## Minimum direct gaps of crystals that contain nitrogen

For 13 crystals that contain nitrogen I computed the minimum direct gaps with rSCAN. The calculations were carried out in GPAW 26.7.0, and the table summarizes the results. The crystal structures were relaxed beforehand with r2SCAN. The mean atomic mass is given for reference and comes from the chemical formula, not from any calculation.

\begin{tabular}{lrr}
\hline
crystal & mean atomic mass (u) & minimum direct gap (eV) \\
\hline
AlN (rock salt) & 20.49 & 6.538 \\
Al5GaN6 (P3m1) & 24.06 & 4.190 \\
ScAl2GaN4 (P4/mmm) & 28.08 & 1.234 \\
ScN (rock salt) & 29.48 & 1.311 \\
Sc5GaN6 (P-6m2) & 31.55 & 1.908 \\
Sc2AlGa3N6 (P2/m) & 34.18 & 1.837 \\
YSc4InN6 (C2/m) & 38.97 & 1.847 \\
Sc2AlIn3N6 (P2/m) & 45.45 & 1.638 \\
ScInN2 (P4/nmm) & 46.95 & 1.020 \\
YScInN3 (Imm2) & 48.45 & 1.976 \\
Y5GaN6 (P-6m2) & 49.86 & 1.333 \\
ScGa2In3N6 (C2/m) & 51.08 & 1.913 \\
Ta3VN4O4 (Cm) & 59.48 & 1.840 \\
\hline
\end{tabular}

The minimum direct gap ranges from 1.020 eV for ScInN2 to 6.538 eV for AlN. Knowing the minimum direct gap of a crystal here gives no clear indication of its mean atomic mass.